### Crystals that contain tantalum compared by densities of states near the Fermi level

For 12 crystals that contain tantalum, we calculated densities of states near the Fermi level with PBE, using CP2K 2026.2. The results are given in the following table. The crystal structures used here had been relaxed beforehand with PBE+D3(BJ). Note on the table: the mean atomic mass follows from the formula and is not an output of the calculations.

```
crystal           DOS within 0.2 eV of the Fermi level (states/eV per atom)  mean atomic mass (u)
TaTe2 (C2/m)                                                           0.35                   145
Ta4SeS (P4mm)                                                          0.51                   139
HfTaSe4 (P2/m)                                                         0.35                   113
TaWSe3S (P3m1)                                                         0.44                   106
TaMoSe4 (P-6m2)                                                        0.44                    99
Hf2TaSeS5 (P3m1)                                                       0.27                    86
ScTaTe2O2 (P3m1)                                                       0.66                    86
Ta2PbS6 (C2/m)                                                         0.24                    85
TaPtS4 (P2/m)                                                          0.55                    84
TaS2 (CdI2 type)                                                       0.47                    82
TaSnSeS3 (P3m1)                                                        0.34                    79
TaMoS4 (P-6m2)                                                         0.39                    68
```

- The density of states near the Fermi level ranges from 0.24 states/eV per atom for Ta2PbS6 to 0.66 states/eV per atom for ScTaTe2O2.
- In this table, the mean atomic mass and the density of states near the Fermi level show no clear relation to each other.
- Although ScTaTe2O2 and Ta2PbS6 are very close in mean atomic mass, at 86 u and 85 u, their values of the density of states near the Fermi level, 0.66 states/eV per atom and 0.24 states/eV per atom, are clearly apart.